Crystals that contain manganese: Fermi velocity and density

Below are 13 crystals that contain manganese with their Fermi velocity and density. We computed them with PBEsol, using VASP 6.6.1.

| crystal | structure | mean Fermi velocity (×10⁵ m/s) | density (g/cm³) |
|---|---|---|---|
| MnMoAsP | P3m1 | 3.27 | 7.613 |
| MnMo | CsCl type | 3.37 | 9.719 |
| MnCo2Pt | Pmmm | 2.21 | 13.232 |
| TiVMnNi | P4mm | 2.21 | 7.230 |
| MnCr2Co | P3m1 | 2.27 | 8.461 |
| MnRu2Ge | Heusler | 3.02 | 10.509 |
| ZrMnNi2 | Amm2 | 2.57 | 7.745 |
| MnFeCo2 | P2/m | 2.32 | 8.688 |
| MnB2 | P6/mmm | 4.93 | 5.776 |
| TiMnCo2 | Heusler | 2.85 | 7.713 |
| LuMnRh2 | Heusler | 3.07 | 11.593 |
| MnInNiAu | F-43m | 5.77 | 11.495 |
| MnZnTe2 | P-6m2 | 2.70 | 5.565 |

The density and the Fermi velocity show no clear relation in this table. LuMnRh2 and MnInNiAu have nearly the same density (11.593 g/cm³ and 11.495 g/cm³). Their Fermi velocity differs clearly: 3.07 ×10⁵ m/s against 5.77 ×10⁵ m/s. Of all crystals here, MnCo2Pt has the highest density (13.232 g/cm³) and MnZnTe2 the lowest density (5.565 g/cm³).